### Calculated electron affinity, minimum direct gap and ionisation energy for films with (11-20) faces

Calculations with PBE+D3 in SIESTA 5.4.2 were carried out for 11 films with (11-20) faces, and the resulting electron affinity, minimum direct gap and ionisation energy are tabulated below. The crystal structures were relaxed with PBEsol before these calculations.

```
crystal           crystal structure    film  electron affinity (eV)  minimum direct gap (eV)  ionisation energy (eV)
SrClF(11-20)               P6_3/mmc   4.1 Å                     1.4                     5.87                    7.25
LaAlO3(11-20)                  R-3c  10.7 Å                     2.4                     3.75                    6.17
Zn5Se2S3(11-20)                 R3m   3.9 Å                     2.7                     3.37                    6.09
MgZn3HgS5(11-20)                R3m   5.8 Å                     3.4                     2.42                    5.86
Al3AsP2(11-20)                 P3m1   3.9 Å                     3.6                     2.26                    5.72
MgCdTeS(11-20)                 P3m1   6.5 Å                     3.4                     2.31                    5.63
Zn2TeSe(11-20)                  R3m   4.1 Å                     2.6                     2.91                    5.49
ZnGeN2(11-20)                   R3m   4.8 Å                     4.9                     0.89                    5.47
GaAlAs2(11-20)                 P3m1   6.0 Å                     4.4                     1.31                    5.30
Cd5Te4S(11-20)                  R3m   6.8 Å                     3.5                     1.73                    5.23
AlGa4Sb5(11-20)                 R3m   8.7 Å                     3.8                     1.12                    4.44
```

- Among the crystals listed, the electron affinity is largest for ZnGeN2(11-20) at 4.9 eV and smallest for SrClF(11-20) at 1.4 eV.
- The electron affinity mostly decreases as the minimum direct gap increases.
- An exception is Zn5Se2S3(11-20): its minimum direct gap is larger than that of Zn2TeSe(11-20) (3.37 eV against 2.91 eV), yet its electron affinity is larger (2.7 eV against 2.6 eV).